For 10 crystals of space group Pmmm we list here the Poisson's ratio, volume per atom and transverse speed of sound, which were obtained from calculations with PBEsol, carried out in the unnamed code.

```
crystal     Poisson's ratio  volume per atom (Å³)  transverse speed of sound (km/s)
Pb2TeSe              0.2595                 30.93                             1.832
CoCuAuSn             0.3586                 14.56                             2.021
TiPtSi2              0.3870                 13.95                             2.204
MnGaNiRh             0.3219                 12.68                             2.875
Ti2ZnSn              0.2767                 16.70                             2.985
Ta3MoC4              0.2401                 10.76                             4.049
BaSrTiNbO6           0.2609                 12.71                             4.151
ZrTa3C4              0.2155                 11.32                             4.214
VWB4                 0.2414                  8.20                             4.635
Sc3GaN4              0.2273                 10.76                             5.315
```

The volumes per atom range from 8.20 Å³ for VWB4 up to 30.93 Å³ for Pb2TeSe. The transverse speed of sound broadly moves against the volume per atom, so that crystals whose volume per atom is larger tend to have a transverse speed of sound that is lower. The tendency does not hold everywhere. Compared with TiPtSi2, Ti2ZnSn has the larger volume per atom (16.70 Å³ against 13.95 Å³) but a transverse speed of sound that is higher, 2.985 km/s against 2.204 km/s.